Computed outward shift of the neighbours, maximum shift of a host atom and density of states near the Fermi level for point defects in crystals that contain nitrogen

The table lists the calculated outward shift of the neighbours, maximum shift of a host atom and density of states near the Fermi level of 14 point defects in crystals that contain nitrogen. All values were obtained with PBE in VASP 6.6.1.

\begin{tabular}{lrrrrr}
\hline
crystal & crystal structure & defect & mean outward shift of neighbours (Å) & max. shift of a host atom (Å) & DOS within 0.4 eV of the Fermi level (states/eV per atom) \\
\hline
Zr2CN & P-3m1 & Zr vacancy (next to 3 C and 3 N), cell of 35 atoms & 0.142 & 0.17 & 0.25 \\
Al3In3P2N4 & P3m1 & In vacancy (site 2 of 3), cell of 35 atoms & -0.405 & 0.61 & 0.12 \\
MoN & P6\_3/mmc & N vacancy, cell of 31 atoms & -0.002 & 0.06 & 0.45 \\
Al3GaPN3 & P3m1 & N vacancy (next to 1 Al and 3 Ga), cell of 31 atoms & -0.170 & 0.45 & 0.12 \\
Zr3NbN4 & I4/mmm & Zr vacancy (site 3 of 3), cell of 31 atoms & 0.058 & 0.13 & 0.39 \\
HfTiN2 & P4/mmm & Ti-on-Hf antisite, cell of 32 atoms & -0.022 & 0.05 & 0.42 \\
ZrTiN & Pmn2\_1 & Ti-on-Zr antisite, cell of 24 atoms & -0.077 & 0.09 & 0.56 \\
GaInAsN & R3m & In-on-As antisite, cell of 28 atoms & 0.117 & 0.20 & 0.17 \\
ZrTiNbN3 & Imm2 & Zr vacancy, cell of 29 atoms & 0.027 & 0.19 & 0.38 \\
Ta3CN2 & P-6m2 & N vacancy, cell of 23 atoms & 0.021 & 0.02 & 0.36 \\
Ti3CN2 & P-3m1 & N-on-C antisite, cell of 24 atoms & 0.008 & 0.01 & 0.40 \\
ZrHf2CN2 & I4/mmm & N vacancy, cell of 29 atoms & 0.065 & 0.09 & 0.24 \\
AlGa3AsN3 & P3m1 & Ga-on-As antisite, cell of 32 atoms & -0.021 & 0.14 & 0.11 \\
NbCrN & P4/nmm & Cr-on-Nb antisite, cell of 24 atoms & -0.052 & 0.06 & 0.47 \\
\hline
\end{tabular}

The density of states near the Fermi level is highest for the Ti-on-Zr antisite in ZrTiN (0.56 states/eV per atom) and lowest for the Ga-on-As antisite in AlGa3AsN3 (0.11 states/eV per atom). The maximum shifts of a host atom and densities of states near the Fermi level in the table are broadly anticorrelated: crystals with a larger maximum shift of a host atom mostly show a lower density of states near the Fermi level. One deviation from the trend is found when the Ti-on-Zr antisite in ZrTiN is compared with the N vacancy in Ta3CN2: with a larger maximum shift of a host atom (0.09 Å against 0.02 Å), the Ti-on-Zr antisite in ZrTiN nevertheless has a density of states near the Fermi level that is higher (0.56 states/eV per atom against 0.36 states/eV per atom). A further exception is found for the In-on-As antisite in GaInAsN and the Ga-on-As antisite in AlGa3AsN3: the In-on-As antisite in GaInAsN has the larger maximum shift of a host atom of the two (0.20 Å against 0.14 Å), yet its density of states near the Fermi level (0.17 states/eV per atom) is higher than that of the Ga-on-As antisite in AlGa3AsN3 (0.11 states/eV per atom). The mean density of states near the Fermi level amounts to 0.12 states/eV per atom for the 3 crystals that contain aluminium and to 0.37 states/eV per atom for all other crystals in the table.